## Computed bulk modulus and volume per atom for crystals that contain magnesium

The table lists the bulk modulus and volume per atom of 16 crystals that contain magnesium, all calculated with PET-MAD-S 1.6 in UPET.

\begin{tabular}{lrrr}
\hline
crystal & structure & bulk modulus (GPa) & volume per atom (Å³) \\
\hline
Mg2ZnC3N6 & C2/m & 104.42 & 10.77 \\
Mg2MoN2F & P-6m2 & 165.21 & 11.18 \\
Na2MgF4 & I4/mmm & 61.69 & 12.40 \\
MgO & Pm-3n & 99.39 & 14.46 \\
MgGePb2N4 & I-4 & 102.85 & 15.27 \\
MgAl & P4/mmm & 55.73 & 18.76 \\
Mg2Zn3SeS4 & R3m & 64.61 & 21.46 \\
Mg5SeS4 & R3m & 55.47 & 23.40 \\
CaMg2CdS4 & Cm & 53.11 & 25.33 \\
Mg3ZnSe4 & P-43m & 50.93 & 25.41 \\
Mg2Zn2TeSe3 & Cm & 49.83 & 26.03 \\
MgSe & wurtzite & 47.49 & 26.39 \\
Mg2Ag4GeSnSe8 & C2 & 46.06 & 26.59 \\
Mg5Cd5Se8S2 & Cm & 49.95 & 26.77 \\
Mg4Te2SeS & Cm & 42.61 & 28.79 \\
BaLaMg4 & F-43m & 30.77 & 31.11 \\
\hline
\end{tabular}

Mg2MoN2F has the highest bulk modulus in the table, 165.21 GPa, and BaLaMg4 the lowest, 30.77 GPa. Crystals with a larger volume per atom tend to have a lower bulk modulus.

Compare MgGePb2N4 with Na2MgF4: the volume per atom of MgGePb2N4, 15.27 Å³, exceeds that of Na2MgF4, 12.40 Å³, yet the bulk modulus of MgGePb2N4, 102.85 GPa, is higher than the 61.69 GPa of Na2MgF4. Another pair runs against the tendency. Although Mg5Cd5Se8S2 shows the larger volume per atom (26.77 Å³, compared with 26.39 Å³ for MgSe), its bulk modulus of 49.95 GPa is higher than that of MgSe (47.49 GPa). The 3 crystals that contain nitrogen have a mean bulk modulus of 124.16 GPa, the others one of 54.43 GPa.